## Computed band gaps of crystals that contain indium

This table gives computed band gaps for 10 crystals that contain indium. The calculations used PBEsol as implemented in PySCF. Structural relaxation preceded these calculations and used LDA. The mean atomic mass follows from the composition. It is not an output of the calculations.

| crystal | band gap (eV) | mean atomic mass (u) |
|---|---|---|
| ScAlInN3 (P3m1) | 1.613 | 38.13 |
| YSc2InO6 (R3) | 3.719 | 38.96 |
| ScInO3 (R3c) | 2.934 | 41.55 |
| InAlN2 (P3m1) | 1.045 | 42.45 |
| ScInN2 (P3m1) | 1.529 | 46.95 |
| GaInN2 (P3m1) | 0.375 | 53.14 |
| YInN2 (P3m1) | 0.528 | 57.94 |
| LuInN2 (P3m1) | 0.833 | 79.45 |
| InAg2Sb (Pmm2) | 0.000 | 113.08 |
| In3Sb (Pmm2) | 0.000 | 116.55 |

In most cases, the crystals with a higher mean atomic mass have a smaller band gap. LuInN2 and GaInN2 run against this trend. LuInN2 has the higher mean atomic mass (79.45 u against 53.14 u). Yet its band gap is larger (0.833 eV against 0.375 eV). We separate the 4 crystals that contain scandium from the rest. Their mean band gap is 2.449 eV, against 0.463 eV for the others.